## Values of maximum shift of a host atom and gap between filled and empty levels for a set of oxygen interstitials

Each row of the table is one of 17 oxygen interstitials. The maximum shift of a host atom and gap between filled and empty levels are given for each. The calculations used PBE and were run in VASP 6.6.1.

<table>
<tr><th>crystal</th><th>crystal structure</th><th>defect</th><th>max. shift of a host atom (Å)</th><th>gap between filled and empty levels (eV)</th></tr>
<tr><td>NaLiSiH6</td><td>F-43m</td><td>O interstitial, cell of 37 atoms</td><td>1.42</td><td>1.8</td></tr>
<tr><td>SiO2</td><td>Pna2_1</td><td>O interstitial, cell of 25 atoms</td><td>1.18</td><td>4.4</td></tr>
<tr><td>Hf3SnO8</td><td>P-43m</td><td>O interstitial, cell of 25 atoms</td><td>1.12</td><td>3.1</td></tr>
<tr><td>Hf2SiGeO8</td><td>I-4</td><td>O interstitial, cell of 25 atoms</td><td>0.85</td><td>4.4</td></tr>
<tr><td>Cs3Sb2Cl9</td><td>P321</td><td>O interstitial, cell of 29 atoms</td><td>0.78</td><td>1.9</td></tr>
<tr><td>CdSe</td><td>zinc blende</td><td>O interstitial, cell of 33 atoms</td><td>0.75</td><td>0.3</td></tr>
<tr><td>MgCdS2</td><td>R-3m</td><td>O interstitial, cell of 29 atoms</td><td>0.72</td><td>1.6</td></tr>
<tr><td>ZnO</td><td>rock salt</td><td>O interstitial, cell of 33 atoms</td><td>0.70</td><td>0.9</td></tr>
<tr><td>Sr2Li2Mg2O5</td><td>P-3m1</td><td>O interstitial, cell of 34 atoms</td><td>0.68</td><td>3.0</td></tr>
<tr><td>AlGa2N3</td><td>I-4m2</td><td>O interstitial, cell of 31 atoms</td><td>0.62</td><td>2.1</td></tr>
<tr><td>GaAl3N4</td><td>Pm</td><td>O interstitial, cell of 33 atoms</td><td>0.58</td><td>3.3</td></tr>
<tr><td>InP</td><td>wurtzite</td><td>O interstitial, cell of 37 atoms</td><td>0.58</td><td>0.5</td></tr>
<tr><td>Si3Ge3N8</td><td>C2</td><td>O interstitial, cell of 29 atoms</td><td>0.54</td><td>2.4</td></tr>
<tr><td>RbLaO2</td><td>R-3m</td><td>O interstitial, cell of 29 atoms</td><td>0.49</td><td>3.5</td></tr>
<tr><td>Mg2As2O7</td><td>C2/m</td><td>O interstitial, cell of 34 atoms</td><td>0.49</td><td>1.2</td></tr>
<tr><td>TaInSi2O8</td><td>I-4m2</td><td>O interstitial, cell of 37 atoms</td><td>0.48</td><td>3.1</td></tr>
<tr><td>AlInAsP</td><td>R3m</td><td>O interstitial, cell of 29 atoms</td><td>0.46</td><td>0.7</td></tr>
</table>

Compare two groups. Group one: the 5 crystals that contain silicon, with a mean gap between filled and empty levels of 3.2 eV. Group two: the rest, with 1.8 eV. Look at the gap between filled and empty levels and maximum shift of a host atom columns side by side. No clear trend appears in this set.